Quantum ESPRESSO 7.5 was used with RPBE to calculate net spin moment per atom, degree of spin polarisation near the Fermi level and density of states near the Fermi level. The calculations cover 11 crystals of four elements. The table below gives the results. The crystal structures were relaxed beforehand with PBE. The column for mean atomic mass does not come from the calculations. It is derived from the formula of each crystal.

```
crystal     structure  net moment per atom (μB)  degree of spin polarisation (%)  mean atomic mass (u)  DOS within 0.2 eV of the Fermi level (states/eV per atom)
ZrTiCrN3         P3m1                     0.361                             4.08                 38.85                                                      0.399
Zr2VIr3Si3       Amm2                     0.162                             9.61                 99.37                                                      0.542
SrCaIrO4         I4mm                     0.063                            13.32                 54.84                                                      0.503
Zr2VPd3Si3       Amm2                     0.099                            17.06                 70.77                                                      0.472
Zr2VRu3Si3       Amm2                     0.139                            22.68                 68.98                                                      0.622
MnCoPd3Pt3       Pmm2                     0.995                            36.88                127.30                                                      1.083
NaRu2BiO6          R3                     0.394                            51.77                 53.01                                                      0.427
LaFeSO2        P4/mmm                     0.664                            57.05                 51.76                                                      0.542
MnFe3CoPd3       Pmm2                     1.900                            66.77                 75.08                                                      0.857
FeRuBi2O6          Cm                     0.578                            74.88                 67.09                                                      0.492
RbVCuN2         P-4m2                     0.195                            84.45                 45.59                                                      0.336
```

As a rule, the mean atomic mass is higher in crystals whose density of states near the Fermi level is higher. The tendency does not hold for every pair. For LaFeSO2, the density of states near the Fermi level is higher than for Zr2VPd3Si3 (0.542 states/eV per atom and 0.472 states/eV per atom), but the mean atomic mass is lower (51.76 u and 70.77 u).